What we had here were 11 crystals that contain aluminium, and for each of them we calculated the density and Fermi velocity with RPBE, using VASP.

\begin{tabular}{lrr}
\hline
crystal & density (g/cm³) & mean Fermi velocity (×10⁵ m/s) \\
\hline
AlGaCo2 (P4/mmm) & 7.38 & 2.473 \\
AlGaSbN (P-6m2) & 4.48 & 2.918 \\
AlCu2Mo (F-43m) & 7.30 & 2.975 \\
TiAl (P4/mmm) & 3.75 & 3.670 \\
TiAlW (P-6m2) & 8.78 & 4.833 \\
TiAl2 (I4/mmm) & 3.39 & 5.134 \\
Al2Ni (P-3m1) & 4.40 & 5.714 \\
AlNiCu2 (F-43m) & 7.08 & 7.866 \\
AlCu (CsCl type) & 5.44 & 8.230 \\
Al2PtIr (P4/mmm) & 12.63 & 8.581 \\
AlAg (Pmmn) & 6.46 & 9.442 \\
\hline
\end{tabular}

Of all the crystals, Al2PtIr had the highest density, 12.63 g/cm³, and TiAl2 had the lowest density, 3.39 g/cm³. Knowing the Fermi velocity of a crystal in this set told us little about its density.